Calculated effective hole mass, volume per atom and band gap of crystals that contain oxygen

The table below lists the effective hole mass, volume per atom and band gap of 8 crystals that contain oxygen, calculated with PBE+U in SIESTA.

| crystal | structure | hole mass (mₑ) | volume per atom (Å³) | band gap (eV) |
|---|---|---|---|---|
| MnHO2 | P2_1/c | 3.0 | 8.74 | 1.599 |
| NbVO5 | Cm | 2.2 | 13.51 | 1.837 |
| TaVP2O10 | Cm | 2.6 | 12.64 | 1.911 |
| TiSnPb2O6 | P4mm | 0.6 | 14.01 | 1.922 |
| Ti2SnPb3O9 | Cmm2 | 0.6 | 13.74 | 2.116 |
| ZrTiPb2O6 | P4mm | 0.6 | 14.17 | 2.497 |
| Zr2TiPb3O9 | Amm2 | 0.6 | 14.30 | 2.663 |
| Li8TiO6 | R-3 | 1.2 | 8.68 | 3.619 |

- For the 5 crystals in the table that contain titanium, the mean effective hole mass comes to 0.7 mₑ. The remaining crystals have a mean of 2.6 mₑ.
- Taken as a whole, the table shows a tendency for the volume per atom to be smaller in crystals whose effective hole mass is larger.
- TaVP2O10 goes against this trend. Its effective hole mass is larger than that of Li8TiO6, 2.6 mₑ against 1.2 mₑ. Yet its volume per atom is larger, 12.64 Å³ against 8.68 Å³.